For 17 crystals of three elements, maximum zone-centre phonon frequency without LO shift, elastic constant C12 and elastic constant C33 were calculated with PBEsol using the unnamed code. The results are given below.

\begin{tabular}{lrrrr}
\hline
crystal & structure & max. phonon at Γ, no LO shift (cm⁻¹) & C12 (GPa) & C33 (GPa) \\
\hline
Cs5RbCl6 & P-3m1 & 151.49 & 8.8 & 20.4 \\
CdGeAs2 & I-42d & 257.96 & 47.6 & 80.1 \\
Ca4Bi2O & I4/mmm & 312.80 & 25.3 & 86.4 \\
GaInP2 & P-4m2 & 337.26 & 30.6 & 113.3 \\
NiAg2Sn & P4/nmm & 203.37 & 87.8 & 130.4 \\
Ga7As6P & R3 & 348.28 & 42.3 & 147.2 \\
Ti2GaMo & P4/mmm & 295.81 & 123.0 & 229.5 \\
AlCu2Pt & I-4m2 & 290.37 & 156.8 & 234.2 \\
TaAl6W & P4/mmm & 370.06 & 143.9 & 288.4 \\
TiInN2 & P4/mmm & 524.48 & 126.4 & 289.1 \\
Al6PN5 & P31m & 714.84 & 118.9 & 316.6 \\
GaRh5P & P4/mmm & 361.12 & 194.9 & 345.4 \\
Al4CuIr5 & P4/mmm & 451.24 & 171.1 & 388.0 \\
TaRhRu2 & P4/mmm & 218.41 & 237.8 & 423.7 \\
ZrCo6Si6 & P6/mmm & 513.06 & 108.7 & 516.9 \\
VMoC2 & R-3m & 713.37 & 196.4 & 555.3 \\
TaV2N3 & P-6m2 & 662.28 & 198.8 & 903.1 \\
\hline
\end{tabular}

The highest elastic constant C33 in the table belongs to TaV2N3 (903.1 GPa), the lowest to Cs5RbCl6 (20.4 GPa). The data show a tendency for elastic constant C12 to increase with elastic constant C33: entries with a higher elastic constant C33 mostly have a higher elastic constant C12. The tendency does not hold for ZrCo6Si6 compared with AlCu2Pt. With elastic constant C33 values of 516.9 GPa and 234.2 GPa, their elastic constants C12 are 108.7 GPa and 156.8 GPa, so the elastic constant C12 of ZrCo6Si6 is lower. Of the crystals listed, 3 contain tantalum. Their mean elastic constant C33 is 538.4 GPa, against 246.6 GPa for the others.